### Table of mean nearest-neighbour distance and density for crystals of space group P4/mmm that contain oxygen

For 6 crystals of space group P4/mmm that contain oxygen, the mean nearest-neighbour distance and density were calculated with r2SCAN+rVV10, using VASP, and are listed below.

| crystal | mean nearest-neighbour distance (Å) | density (g/cm³) |
|---|---|---|
| Ba2HfNbO6 | 2.22 | 7.61 |
| NaScSn2O6 | 2.14 | 5.34 |
| InAgO | 2.27 | 7.70 |
| Sr2HfRuO6 | 2.16 | 7.08 |
| NaLaSn2O6 | 2.17 | 6.28 |
| NaYSn2O6 | 2.15 | 5.81 |

As a tendency, the crystals with the larger mean nearest-neighbour distances also have the higher densities. Compared with Sr2HfRuO6, NaLaSn2O6 has a larger mean nearest-neighbour distance (2.17 Å against 2.16 Å) but a density that is lower (6.28 g/cm³ against 7.08 g/cm³). This pair runs against the tendency. The series NaScSn2O6 2.14 Å, NaYSn2O6 2.15 Å, NaLaSn2O6 2.17 Å varies a single element down its group. Each step raises the mean nearest-neighbour distance. In the table, the mean nearest-neighbour distance of InAgO (2.27 Å) is the largest, and that of NaScSn2O6 (2.14 Å) the smallest.